## Computed values of formation energy, density and volume per atom in crystals that contain europium

The workflow computed formation energy, density and volume per atom for 7 crystals that contain europium. It used SevenNet-0 as the method and SevenNet as the program. The results are collected in the following table. The column for mean atomic mass does not come from the calculations. It is derived from the formula of each crystal.

| crystal | formation energy (eV/atom) | mean atomic mass (u) | density (g/cm³) | volume per atom (Å³) |
|---|---|---|---|---|
| EuF2 (fluorite) | −3.7685 | 63 | 6.3 | 16.805 |
| EuZrS2F2 (P4mm) | −2.5417 | 58 | 5.9 | 16.091 |
| Eu2SeS (R-3m) | −2.1049 | 104 | 6.4 | 27.088 |
| SrEuSe2 (P4/mmm) | −2.0651 | 99 | 5.4 | 30.365 |
| EuZnAlP2 (P2_1/m) | −0.7629 | 61 | 5.0 | 20.260 |
| EuZn2AsP (P3m1) | −0.7264 | 78 | 6.1 | 21.030 |
| EuAlGa3 (I4mm) | −0.4328 | 78 | 6.1 | 21.105 |

Crystals with a higher mean atomic mass mostly have a larger volume per atom as well. Compare EuF2 with EuZnAlP2. The mean atomic mass is 63 u for EuF2 and 61 u for EuZnAlP2, so it is higher for EuF2. The volume per atom is 16.805 Å³ for EuF2 and 20.260 Å³ for EuZnAlP2, which is smaller for EuF2. For SrEuSe2, the volume per atom is 30.365 Å³. No other crystal in the table reaches this value. At the other end, EuZrS2F2 has the smallest volume per atom, 16.091 Å³.